Single layers that contain selenium and their calculated electron affinity, band gap, effective hole mass and ionisation energy

We calculated the electron affinity, band gap, effective hole mass and ionisation energy of 9 single layers that contain selenium using r2SCAN+rVV10 as implemented in VASP 6.6.1, and the results are collected in the following table. The geometries were taken from earlier relaxations performed with r2SCAN+D3(BJ).

| crystal | electron affinity (eV) | band gap (eV) | hole mass (mₑ) | ionisation energy (eV) |
|---|---|---|---|---|
| WSeS | 3.8 | 1.8 | 0.4 | 5.6 |
| HfSeS | 5.1 | 1.0 | 0.2 | 6.2 |
| Ga2SeS | 3.5 | 2.7 | 3.1 | 6.2 |
| W2SeS3 | 3.8 | 1.9 | 0.4 | 5.7 |
| In2TeSe | 4.1 | 1.8 | 3.5 | 5.9 |
| AgSbP2Se6 | 4.0 | 1.6 | 1.0 | 5.6 |
| ZrHfSe4 | 5.1 | 0.8 | 0.2 | 5.9 |
| Hf2Sn2Se5S3 | 5.2 | 1.2 | 0.3 | 6.4 |
| Hf2Se3S | 5.0 | 1.0 | 0.2 | 6.0 |

The band gap and the effective hole mass tend to increase together, so that crystals whose band gap is larger mostly show a larger effective hole mass. This trend does not hold for every pair, however. Of WSeS and AgSbP2Se6, WSeS has the larger band gap (1.8 eV against 1.6 eV), yet its effective hole mass (0.4 mₑ) is smaller than that of AgSbP2Se6 (1.0 mₑ).